For 8 point defects in crystals that contain titanium, the table gives maximum atomic spin moment, distance to the site's neighbours and change in volume per atom as calculated with r2SCAN in the unnamed plane-wave code.

\begin{tabular}{lrrrrr}
\hline
crystal & crystal structure & defect & max. spin moment of an atom (μB) & mean distance to neighbours (Å) & change in volume (\%) \\
\hline
Ba2TiSnO6 & Fm-3m & Fe-doped, cell of 40 atoms & 3.368 & 1.975 & -0.323 \\
SrTiO3 & I4/mcm & Mn-doped, cell of 40 atoms & 2.579 & 1.911 & -1.065 \\
Sr2TiNbO6 & P4/mmm & Co-doped, cell of 40 atoms & 2.380 & 2.055 & 0.192 \\
TiCrN2 & R-3m & Ta-doped, cell of 28 atoms & 2.212 & 2.121 & 1.117 \\
Ti2GaPt2Sb & I-42d & V-doped, cell of 24 atoms & 1.581 & 2.873 & -0.203 \\
TiNbO4 & I-4m2 & Zr-doped, cell of 30 atoms & 0.488 & 2.089 & 2.635 \\
TiO2 & I4\_1/amd & La-doped, cell of 30 atoms & 0.202 & 2.316 & 7.590 \\
ZrHfTi2O8 & Cmm2 & Bi-doped, cell of 48 atoms & 0.116 & 2.190 & 1.380 \\
\hline
\end{tabular}

In most cases, the crystals with the larger distance to the site's neighbours have the smaller maximum atomic spin moment. Against this tendency, V-doped Ti2GaPt2Sb has a larger distance to the site's neighbours than Bi-doped ZrHfTi2O8 (2.873 Å against 2.190 Å) and yet a larger maximum atomic spin moment (1.581 μB against 0.116 μB). Co-doped Sr2TiNbO6 and Zr-doped TiNbO4 have nearly the same distance to the site's neighbours, 2.055 Å and 2.089 Å, but clearly different maximum atomic spin moments, 2.380 μB and 0.488 μB. The distance to the site's neighbours is largest for V-doped Ti2GaPt2Sb and smallest for Mn-doped SrTiO3, at 2.873 Å and 1.911 Å.